**Table of effective hole mass and minimum direct gap for crystals that contain tellurium**

For 11 crystals that contain tellurium the calculated effective hole mass and minimum direct gap are given below. The calculations used LAK and were run in VASP. Before these calculations, all structures were relaxed with r2SCAN. The mean atomic mass is fixed by the formula and is not an output of the calculations.

\begin{tabular}{lrrr}
\hline
crystal & hole mass (mₑ) & minimum direct gap (eV) & mean atomic mass (u) \\
\hline
Cd4Te2SeS (Pm) & 0.29 & 0.75 & 102.0 \\
Be4HgTe5 (I-4) & 0.30 & 2.60 & 87.5 \\
Mg8Te7Se (Pmm2) & 0.50 & 3.06 & 72.9 \\
Ge2SnTe2Se (P3m1) & 0.19 & 0.76 & 99.7 \\
AlInCdTe4 (I-4) & 0.32 & 2.02 & 109.2 \\
AlGaCdTe4 (I-4) & 0.34 & 2.26 & 102.8 \\
Zn2Cd3HgTe6 (Cm) & 0.23 & 0.95 & 119.5 \\
ZnGaInTe4 (I-4) & 0.27 & 1.61 & 108.6 \\
Mg5Te4S (R3m) & 0.56 & 2.67 & 66.4 \\
Cd5Te4S (R3m) & 0.25 & 0.87 & 110.5 \\
Zn5Te4S (R3m) & 0.28 & 1.14 & 86.9 \\
\hline
\end{tabular}

Crystals with a larger minimum direct gap tend to have a larger effective hole mass as well, though not in every case. For Zn2Cd3HgTe6 and Cd4Te2SeS the order is different: Zn2Cd3HgTe6 has the larger minimum direct gap (0.95 eV versus 0.75 eV), while its effective hole mass (0.23 mₑ) is smaller than that of Cd4Te2SeS (0.29 mₑ). Mg5Te4S has the largest effective hole mass here, at 0.56 mₑ, and Ge2SnTe2Se the smallest, at 0.19 mₑ.